Effective electron mass and effective hole mass across crystals that contain tellurium

Using GPAW 26.7.0 with GLLB-SC, we computed the effective electron mass and effective hole mass of 18 crystals that contain tellurium. The table summarizes the results. All crystal structures used here come from an earlier relaxation with r2SCAN. Mean atomic mass is set by the formula alone and is not a calculated quantity.

| crystal | electron mass (mₑ) | hole mass (mₑ) | mean atomic mass (u) |
|---|---|---|---|
| CaTe2 (Pa-3) | 1.03 | 1.337 | 98.4 |
| Zr2TeS3 (C2) | 1.03 | 1.488 | 67.7 |
| CdPbTe2 (P3m1) | 0.35 | 0.518 | 143.7 |
| Ga2PbTe4 (Cccm) | 0.29 | 0.467 | 122.4 |
| Mg3CdTeS3 (P3m1) | 0.28 | 0.521 | 51.1 |
| SrGa2Te4 (Cccm) | 0.25 | 0.309 | 105.4 |
| Pb2TeS (Pmm2) | 0.24 | 0.162 | 143.5 |
| Al2CdTe4 (I-4) | 0.21 | 0.386 | 96.7 |
| Mg3Cd3Te5Se (P3m1) | 0.17 | 0.372 | 93.9 |
| Zn4TeSeS2 (Cm) | 0.16 | 0.357 | 66.5 |
| Zn4TeSeS2 (Pm) | 0.16 | 0.382 | 66.5 |
| Zn6Te3Se2S (P3m1) | 0.13 | 0.295 | 80.4 |
| Zn4TeSe2S (I-42m) | 0.13 | 0.344 | 72.4 |
| Mg2Zn2Cd4Te5Se3 (Pm) | 0.12 | 0.313 | 94.0 |
| ZnCd3TeSe3 (Amm2) | 0.09 | 0.239 | 95.9 |
| ZnCd3Te4 (P3m1) | 0.09 | 0.229 | 114.1 |
| ZnCd3Te4 (Pm) | 0.09 | 0.262 | 114.1 |
| ZnCd3Te2Se2 (Cm) | 0.09 | 0.210 | 102.0 |

Broadly, a larger effective hole mass goes with a larger effective electron mass in this set. Despite an effective hole mass of 0.313 mₑ, larger than the 0.162 mₑ of Pb2TeS, Mg2Zn2Cd4Te5Se3 has an effective electron mass of 0.12 mₑ, which is smaller than the 0.24 mₑ of Pb2TeS. For the 9 crystals that contain zinc, the mean effective electron mass is 0.12 mₑ, compared with 0.43 mₑ for all other entries.